Crystals of space group P2_1: lattice parameter b, volume per atom, lattice parameter c and density of states near the Fermi level

Values: lattice parameter b, volume per atom, lattice parameter c and density of states near the Fermi level of 16 crystals of space group P2_1, obtained from PBE calculations run in VASP 6.6.1.

```
crystal    b (Å)  volume per atom (Å³)   c (Å)  DOS within 0.2 eV of the Fermi level (states/eV per atom)
NiPdSi2   4.9208                13.083  4.6982                                                       0.32
Fe2SiGe   4.5651                11.918  4.5747                                                       0.85
Pt2SiGe   4.6493                16.873  6.0123                                                       0.23
CrCoGe2   4.6398                13.080  4.7565                                                       0.72
PdIrGe2   4.9967                15.472  4.9971                                                       0.57
PdWGe2    4.9051                15.849  5.1616                                                       0.33
Ni2SiGe   4.5527                12.446  4.7040                                                       0.39
CoPdSi2   4.6633                12.581  4.6540                                                       0.44
CoPtSi2   4.6756                12.841  4.7917                                                       0.40
NiPtSiGe  4.6012                14.419  5.1460                                                       0.41
CoPdGe2   4.7661                14.637  5.0714                                                       0.51
Ru2BSb    5.0878                15.337  5.6123                                                       0.70
FeWSn2    5.1167                18.160  5.3369                                                       0.76
Al2NiRu   4.7369                13.362  4.7593                                                       0.50
Os2BSb    5.3689                16.320  5.7412                                                       0.72
Pd2SiGe   4.7339                15.733  5.3806                                                       0.31
```

In this table, lattice parameter b and density of states near the Fermi level show no clear relation. At the extremes of density of states near the Fermi level stand Fe2SiGe with 0.85 states/eV per atom and Pt2SiGe with 0.23 states/eV per atom.